Each row holds one of 10 crystals of space group Fm-3m, with its Debye temperature, maximum zone-centre phonon frequency without LO shift, elastic constant C44 and minimum optical phonon frequency as calculated by PBE in the unnamed code.

```
crystal    elastic Debye temperature (K)  max. phonon at Γ, no LO shift (cm⁻¹)  C44 (GPa)  min. optical phonon at Γ (cm⁻¹)
KScTi2O6                             727                                 860.1         86                             −323
CaLaBi2O6                            317                                 586.0         22                             −266
Sr2HfPbO6                            410                                 773.8         54                             −184
KYHf2O6                              497                                 867.3         68                             −289
Ba2NaRuO6                            366                                 717.8         37                              −71
Cs2NaMoF6                            241                                 480.9         19                               68
KLaTi2O6                             654                                 804.8        103                             −156
Rb2TaCl6                             129                                 328.2          6                               26
Cs2SnCl6                             117                                 279.6          5                               37
KSn2BiO6                             466                                 787.6         72                             −276
```

The elastic constant C44 and the Debye temperature tend to rise together: a higher elastic constant C44 usually comes with a higher Debye temperature. KLaTi2O6 and KScTi2O6 run against this tendency: KLaTi2O6 has the higher elastic constant C44 (103 GPa against 86 GPa), yet its Debye temperature is lower (654 K against 727 K). In the table of phonon frequencies, the minus sign denotes an imaginary frequency. A structure with an imaginary frequency is not stable as it stands.